All the values in the table below come from calculations, not measurements: r2SCAN in VASP 6.6.1 was used to work out the bulk modulus and mean nearest-neighbour distance of 10 crystals of two elements.

```
crystal	bulk modulus (GPa)	mean nearest-neighbour distance (Å)
MgGa3 (Cu3Au type)	56	2.9320
SnO2 (I4_1/amd)	165	2.0549
YMg (CsCl type)	44	3.3011
FeSi (CsCl type)	269	2.3626
MgSe (R3m)	50	2.5707
TlI (CsCl type)	20	3.6755
WO2 (Pa-3)	324	2.0332
TiC (zinc blende)	170	2.0452
ScPd (CsCl type)	123	2.8552
Sr2Si (antifluorite)	31	3.3041
```

The mean nearest-neighbour distance and the bulk modulus tend to move in opposite directions in this table, although not without exception. Not every pair follows this. The bulk modulus of MgGa3 (56 GPa) is higher than that of MgSe (50 GPa), even though MgGa3 has a larger mean nearest-neighbour distance, 2.9320 Å against 2.5707 Å. Of the crystals in the table, TlI has the largest mean nearest-neighbour distance, at 3.6755 Å, and WO2 has the smallest, at 2.0332 Å.